# Table of outward shift of the neighbours and defect formation energy for point defects in crystals that contain gallium

The table lists the outward shift of the neighbours and defect formation energy of 6 point defects in crystals that contain gallium, which we calculate with PBEsol in the unnamed code.

| crystal | crystal structure | defect | mean outward shift of neighbours (Å) | defect formation energy (eV) |
|---|---|---|---|---|
| Sc3GaN4 | P4/mmm | Ga vacancy, cell of 31 atoms | 0.2 | 4.721 |
| ZnGaAgSe3 | Cm | Se-on-Ag antisite, cell of 36 atoms | 0.1 | 1.601 |
| Ga2In2Sb3As | Cm | In-on-Ga antisite (next to 1 As and 3 Sb), cell of 32 atoms | 0.1 | 0.139 |
| ZnAl3GaCdO8 | R3m | Zn-on-Al antisite, cell of 28 atoms | 0.1 | 5.744 |
| Al2Ga4As5N | Pm | As vacancy (site 2 of 5), cell of 23 atoms | -0.2 | 2.655 |
| GaCuHg2Se4 | I-42m | Se vacancy, cell of 31 atoms | -0.3 | 2.055 |

The outward shift of the neighbours is largest for the Ga vacancy in Sc3GaN4, at 0.2 Å, and smallest for the Se vacancy in GaCuHg2Se4, at -0.3 Å. We find no clear link between defect formation energy and outward shift of the neighbours here.

Each defect is neutral, and its energy counts atoms exchanged with the pure elements.